# Mean nearest-neighbour distance and density of crystals that contain silicon

Listed here are 13 crystals that contain silicon with their mean nearest-neighbour distance and density. The values come from calculations with PBEsol, run in the unnamed plane-wave code. Only the formula is needed for the mean atomic mass, which is therefore not a result of the calculations.

| crystal | mean atomic mass (u) | mean nearest-neighbour distance (Å) | density (g/cm³) |
|---|---|---|---|
| Si3C2 (R-3m) | 21.66 | 1.9416 | 3.1 |
| TiSi4C5 (R3m) | 22.03 | 1.9012 | 3.4 |
| Si13C (R3) | 26.94 | 2.1894 | 2.5 |
| SiGeO4 (C2) | 27.45 | 1.6492 | 2.9 |
| Si4GeC3 (P-43m) | 27.63 | 1.9907 | 3.6 |
| Ti3MoSi2C6 (C2) | 30.65 | 1.9355 | 4.2 |
| Si3GeP4SeO (P1) | 37.58 | 2.0801 | 3.2 |
| CoNiSi2Ge2 (R3m) | 53.18 | 2.3140 | 6.4 |
| VMoSi2Ge2 (Aem2) | 58.05 | 2.5908 | 7.0 |
| Zr2Ti2SiGe (P4mm) | 63.15 | 2.6098 | 5.9 |
| Zr2NbSi2 (P4/mbm) | 66.30 | 2.5779 | 6.4 |
| Ta2WSi3 (Cmcm) | 105.00 | 2.4943 | 10.9 |
| Au2HgSiTe4 (I-42m) | 141.63 | 2.6336 | 7.8 |

Of the crystals listed, Au2HgSiTe4 has the largest mean nearest-neighbour distance, 2.6336 Å, and SiGeO4 the smallest, 1.6492 Å. A larger mean nearest-neighbour distance goes, on the whole, with a higher mean atomic mass. Against the trend, Si3C2 combines a larger mean nearest-neighbour distance than SiGeO4 (1.9416 Å versus 1.6492 Å) with a lower mean atomic mass (21.66 u versus 27.45 u). Zr2Ti2SiGe and Au2HgSiTe4 have nearly the same mean nearest-neighbour distance, 2.6098 Å and 2.6336 Å, but clearly different mean atomic masses, 63.15 u and 141.63 u. Some of these crystals exist only on paper, and calculations like these do not tell whether all of them can be made.